The table lists the transverse speed of sound, volume per atom and longitudinal speed of sound of 7 crystals of space group Pm, calculated with MACE-MPA-0 in MACE.

```
crystal      transverse speed of sound (km/s)  volume per atom (Å³)  longitudinal speed of sound (km/s)
MgCdO2                                  2.473                14.531                                 5.3
ZrNi2PtSi4                              2.368                14.745                                 5.2
CoPd3Si2Ge2                             2.589                14.698                                 5.1
Ni2Pd2SiGe3                             2.360                14.623                                 4.7
Ni4CuAg7Sn4                             1.465                16.903                                 3.4
Ni3Au3Sn2                               1.285                16.247                                 3.4
Zn3Ag3Sn2                               1.153                19.618                                 2.9
```

- Of all entries, CoPd3Si2Ge2 has the highest transverse speed of sound, at 2.589 km/s, and Zn3Ag3Sn2 the lowest transverse speed of sound, at 1.153 km/s.
- The transverse speed of sound and the longitudinal speed of sound tend to rise together: a higher transverse speed of sound usually comes with a higher longitudinal speed of sound.
- Compare CoPd3Si2Ge2 with MgCdO2: the transverse speed of sound is 2.589 km/s for CoPd3Si2Ge2 and 2.473 km/s for MgCdO2, while the longitudinal speed of sound is 5.1 km/s and 5.3 km/s. So the crystal with the higher transverse speed of sound here has the lower longitudinal speed of sound.
- Crystals that contain tin, 3 in this table, reach a mean transverse speed of sound of 1.301 km/s, while the others average 2.447 km/s.